The table below lists the Fermi velocity and density of states near the Fermi level of 11 crystals of three elements, as calculated with PBE in FLEUR MaX-R8.1. All structures were relaxed beforehand with PBEsol, and these geometries were kept for the present calculations. No calculation is involved in the mean atomic mass, which is determined by the formula.

| crystal | structure | mean Fermi velocity (×10⁵ m/s) | DOS within 0.2 eV of the Fermi level (states/eV per atom) | mean atomic mass (u) |
|---|---|---|---|---|
| RuWMo2 | Heusler | 3.730 | 1.237 | 119.2 |
| Ga2PdPt | P4/mmm | 8.389 | 0.345 | 110.2 |
| TiCuPt | half-Heusler | 2.769 | 1.341 | 102.2 |
| HfMoN | P3m1 | 5.783 | 0.306 | 96.1 |
| Mn2FePt | F-43m | 1.946 | 1.117 | 90.2 |
| Al2PtRh | P4/mmm | 5.921 | 0.399 | 88.0 |
| Mo2AsP | P-6m2 | 5.770 | 0.425 | 74.4 |
| Fe2CoRu | P4/mmm | 2.460 | 1.318 | 67.9 |
| Mn2PI | P3m1 | 2.249 | 0.834 | 66.9 |
| CoPdSi2 | P4/mmm | 4.280 | 0.647 | 55.4 |
| Li2MgIn | Heusler | 10.196 | 0.300 | 38.3 |

The Fermi velocities range from 1.946 ×10⁵ m/s for Mn2FePt to 10.196 ×10⁵ m/s for Li2MgIn. When the crystals are compared in pairs, the one with the higher density of states near the Fermi level usually has the lower Fermi velocity. This does not hold for TiCuPt compared with Mn2FePt. With a higher density of states near the Fermi level, 1.341 states/eV per atom versus 1.117 states/eV per atom, TiCuPt nonetheless has a higher Fermi velocity, 2.769 ×10⁵ m/s versus 1.946 ×10⁵ m/s.